**Crystals that contain tungsten and their mean nearest-neighbour distance and density**

The table lists the mean nearest-neighbour distance and density of 9 crystals that contain tungsten, calculated with MS-B86bl in VASP.

```
crystal         mean nearest-neighbour distance (Å)  density (g/cm³)
TaW (Fd-3m)                                  2.7821           18.271
Nb4W5 (P-3m1)                                2.7399           14.387
Ta4W5 (P-3m1)                                2.7369           18.377
WMo (Fd-3m)                                  2.7323           14.794
W5Mo4 (P-3m1)                                2.7229           15.327
Ti4W5 (P-3m1)                                2.6282           12.872
Al4W5 (P-3m1)                                2.6135           12.355
WP2 (Cmc2_1)                                 2.2606            9.297
HfTaWC3 (Imm2)                               2.2191           14.357
```

There is a tendency for the density to be higher where the mean nearest-neighbour distance is larger. The tendency does not hold for Nb4W5 and W5Mo4. Although Nb4W5 has a larger mean nearest-neighbour distance, 2.7399 Å compared with 2.7229 Å, its density of 14.387 g/cm³ is lower than the 15.327 g/cm³ of W5Mo4. Al4W5 and HfTaWC3 likewise run against the tendency. With 2.6135 Å, Al4W5 has a larger mean nearest-neighbour distance than HfTaWC3, which has 2.2191 Å. Nevertheless, the density of Al4W5 is lower: 12.355 g/cm³ versus 14.357 g/cm³.